The band gaps of 10 crystals of two elements appear in the table that follows. They come from calculations with PBE, carried out in PySCF 2.15.1. Before these calculations were made, each structure was relaxed using PBEsol. The mean atomic mass listed here is fixed by the formula and is not part of the computed data.

| crystal | structure | mean atomic mass (u) | band gap (eV) |
|---|---|---|---|
| Ag2Se | Cmcm | 98.2 | 0.5 |
| SiO2 | rutile | 20.0 | 5.3 |
| TiO2 | P4_2/nmc | 26.6 | 2.4 |
| AlSb | Cmcm | 74.4 | 0.0 |
| Si5Ge3 | P3m1 | 44.8 | 0.5 |
| Sc2O3 | P-3m1 | 27.6 | 3.5 |
| InAg3 | P-6m2 | 109.6 | 0.0 |
| CuAu2 | P-3m1 | 152.5 | 0.0 |
| WO2 | rutile | 71.9 | 0.0 |
| BSb | zinc blende | 66.3 | 0.8 |

Of the crystals listed, 4 contain oxygen. Their mean band gap is 2.8 eV, against 0.3 eV for the others. Crystals with a higher mean atomic mass tend, on the whole, to have a smaller band gap. Compare Ag2Se with WO2. The mean atomic mass of Ag2Se is higher (98.2 u against 71.9 u), while its band gap is larger (0.5 eV against 0.0 eV).